We calculated the mean nearest-neighbour distance, density and formation energy of 13 crystals that contain boron with PBEsol, using VASP. The table shows the results. The mean atomic mass in the table is not a calculated result but follows directly from the formula.

\begin{tabular}{lrrrr}
\hline
crystal & mean atomic mass (u) & mean nearest-neighbour distance (Å) & density (g/cm³) & formation energy (eV/atom) \\
\hline
YScB2S6 (R-3) & 35 & 1.9797 & 2.9 & -1.139 \\
Cr2MoB12 (Immm) & 22 & 1.8228 & 4.8 & -0.280 \\
NdIr3B2 (P6/mmm) & 124 & 2.3020 & 15.5 & -0.662 \\
Ti2GaB (P6\_3/mmc) & 44 & 2.3397 & 5.1 & -0.437 \\
Ga2WB2 (Imm2) & 69 & 2.0349 & 9.3 & 0.221 \\
MnCrB8 (P2/m) & 19 & 1.7789 & 4.5 & -0.344 \\
Y6ScBN8 (P2/m) & 44 & 2.2649 & 5.6 & -1.352 \\
B5As2N3 (Imm2) & 25 & 1.6488 & 4.8 & -0.301 \\
TaZn2BAs4 (I-4) & 78 & 2.2300 & 6.3 & 0.113 \\
B3SbN2 (I-4m2) & 30 & 1.7506 & 5.2 & -0.037 \\
B2SeC (I-42d) & 28 & 1.7675 & 4.8 & 0.042 \\
Al2GaBSb4 (Pmm2) & 78 & 2.5415 & 5.0 & 0.129 \\
Sc2GaBN4 (Pm) & 28 & 1.7903 & 4.5 & -1.163 \\
\hline
\end{tabular}

Among these crystals, the mean nearest-neighbour distance is largest for Al2GaBSb4 (2.5415 Å) and smallest for B5As2N3 (1.6488 Å). Crystals with a higher mean atomic mass mostly have a larger mean nearest-neighbour distance as well.

Compared with Cr2MoB12, B3SbN2 has a higher mean atomic mass (30 u against 22 u) but a smaller mean nearest-neighbour distance (1.7506 Å against 1.8228 Å), which runs against the trend. Another exception is found for TaZn2BAs4. With 78 u, its mean atomic mass is higher than the 44 u of Ti2GaB, but its mean nearest-neighbour distance (2.2300 Å) is smaller than that of Ti2GaB (2.3397 Å).